**Table of band gaps for crystals that contain phosphorus**

Calculations with HSE06@PBE in GPAW give the band gaps of 13 crystals that contain phosphorus. The table collects the results. Each structure had first been relaxed with a different method, PBE. The column for mean atomic mass is taken from the formula alone, not from the calculations.

| crystal | structure | band gap (eV) | mean atomic mass (u) |
|---|---|---|---|
| BaPSe3 | P2_1/c | 3.1 | 81 |
| AlGaIn8As4P6 | P1 | 0.9 | 75 |
| AlGaSbP | Cm | 1.1 | 62 |
| Al3GaSbAs2P | Amm2 | 1.3 | 57 |
| Ga6P5N | C222 | 1.5 | 49 |
| AlGa5P6 | Cm | 2.3 | 47 |
| Al7InAs3P5 | Cm | 2.2 | 43 |
| GaB2P3 | P3m1 | 0.8 | 31 |
| LiMgP | P4/nmm | 2.2 | 21 |
| LiMgP | P-62m | 1.0 | 21 |
| Li6AsP | P-6m2 | 1.3 | 18 |
| BPC2 | P222_1 | 1.6 | 16 |
| Li3P | P6_3/mmc | 1.4 | 13 |

For these crystals, the band gap and the mean atomic mass appear to be unrelated. At the top of the range lies BaPSe3, with a band gap of 3.1 eV. At the bottom lies GaB2P3, with 0.8 eV.